## Notes on crystals of space group P4mm: densities of states near the Fermi level

We look at 6 crystals of space group P4mm in this table. The densities of states near the Fermi level were calculated with PBE, using CP2K. No calculation is behind the mean atomic mass. You can read it off the formula.

| crystal | DOS within 0.2 eV of the Fermi level (states/eV per atom) | mean atomic mass (u) |
|---|---|---|
| V2CrWN2 | 0.510 | 61.0 |
| RhBiSO2 | 0.493 | 75.2 |
| Nb2CrWN2 | 0.329 | 74.9 |
| Ta2CrWN2 | 0.280 | 104.3 |
| NbWSi2Ge2 | 0.268 | 79.7 |
| Hf3TiC2N2 | 0.243 | 79.4 |

Compare the mean atomic mass with the density of states near the Fermi level. On the whole, a higher mean atomic mass comes with a lower density of states near the Fermi level. Ta2CrWN2 and Hf3TiC2N2 break the pattern. Ta2CrWN2 has the higher mean atomic mass, at 104.3 u against 79.4 u. Its density of states near the Fermi level, 0.280 states/eV per atom, is higher than the 0.243 states/eV per atom of Hf3TiC2N2. The highest density of states near the Fermi level belongs to V2CrWN2 (0.510 states/eV per atom). The lowest density of states near the Fermi level belongs to Hf3TiC2N2 (0.243 states/eV per atom).